## Crystals of space group P4/nmm: calculated band gaps

Here are the band gaps I calculated for 6 crystals of space group P4/nmm, using rev-vdW-DF2 as implemented in Quantum ESPRESSO. Before these calculations, the structures were relaxed with PBEsol. I included the mean atomic mass, though it comes from the formula alone and not from the calculations.

| crystal | mean atomic mass (u) | band gap (eV) |
|---|---|---|
| PbClF | 87 | 3.42 |
| InBi | 162 | 0.00 |
| BaClF | 64 | 5.30 |
| ZrAg | 100 | 0.00 |
| SnClF | 58 | 2.37 |
| CaClF | 32 | 5.59 |

The band gap tends to move opposite to the mean atomic mass, in the sense that crystals whose mean atomic mass is higher mostly have a smaller band gap. Not every pair fits, though. PbClF has a mean atomic mass of 87 u and SnClF one of 58 u, so PbClF is the one with the higher mean atomic mass, and still its band gap of 3.42 eV is larger than the 2.37 eV of SnClF.